## Calculated defect formation energy, maximum shift of a host atom and gap between filled and empty levels of oxygen vacancies in crystals that contain oxygen

The following table gives calculated values for the defect formation energy, maximum shift of a host atom and gap between filled and empty levels of 7 oxygen vacancies in crystals that contain oxygen. The calculations were carried out in VASP with PBEsol.

| crystal | crystal structure | defect | defect formation energy (eV) | max. shift of a host atom (Å) | gap between filled and empty levels (eV) |
|---|---|---|---|---|---|
| Ga4SiSnO10 | Amm2 | O vacancy (site 4 of 6), cell of 47 atoms | 4.67 | 0.64 | 1.6 |
| HfTiGe2O8 | Immm | O vacancy (next to 2 Ge and 1 Ti), cell of 35 atoms | 4.45 | 0.21 | 0.0 |
| GaInO3 | R32 | O vacancy (next to 2 Ga and 2 In), cell of 39 atoms | 3.39 | 0.34 | 1.4 |
| TiO2 | P2_1/c | O vacancy (3-fold site), cell of 23 atoms | −0.02 | 0.21 | 0.0 |
| Li2SiO3 | Cmc2_1 | O vacancy (4-fold site), cell of 35 atoms | 5.72 | 0.27 | 3.9 |
| AlGaIn2O6 | Cm | O vacancy (site 3 of 6), cell of 29 atoms | 5.28 | 0.13 | 1.6 |
| K2MoO4 | spinel | O vacancy, cell of 27 atoms | 5.19 | 0.30 | 1.5 |

- Broadly speaking, the gap between filled and empty levels increases with the defect formation energy in this set, so that a higher defect formation energy generally means a larger gap between filled and empty levels.
- The trend does not hold for the O vacancy in HfTiGe2O8 and the O vacancy in GaInO3. Although the defect formation energy of the O vacancy in HfTiGe2O8 is higher (4.45 eV compared with 3.39 eV), its gap between filled and empty levels of 0.0 eV is smaller than the 1.4 eV of the O vacancy in GaInO3.
- The defect formation energy ranges from −0.02 eV for the O vacancy in TiO2 to 5.72 eV for the O vacancy in Li2SiO3.

All defects in this section are neutral. Their energies are given for atoms exchanged with the pure elements.